# The lattice parameter c and band gap of crystals of space group Pbcn

The table below lists the lattice parameter c and band gap of 6 crystals of space group Pbcn, calculated with WC in SIESTA 5.4.2. Whereas the other quantities were calculated, the mean atomic mass is fixed by the chemical formula.

| crystal | c (Å) | mean atomic mass (u) | band gap (eV) |
|---|---|---|---|
| W2C | 5.2087 | 127 | 0.000 |
| Ta2C | 5.3718 | 125 | 0.000 |
| Mo2C | 5.2004 | 68 | 0.000 |
| TaAlO4 | 4.7712 | 45 | 3.223 |
| GeO2 | 4.8346 | 35 | 1.312 |
| MgH2 | 4.9105 | 9 | 3.432 |

In most cases, a larger band gap is accompanied by a smaller lattice parameter c. The tendency does not hold for MgH2 and TaAlO4. The band gap is 3.432 eV for MgH2 and 3.223 eV for TaAlO4, but the lattice parameter c of MgH2, 4.9105 Å, is larger than the 4.7712 Å of TaAlO4. Of the crystals in the table, Ta2C has the largest lattice parameter c (5.3718 Å) and TaAlO4 the smallest (4.7712 Å). Among the 3 crystals that contain carbon, the lattice parameter c averages 5.2603 Å, whereas the remaining crystals average 4.8388 Å.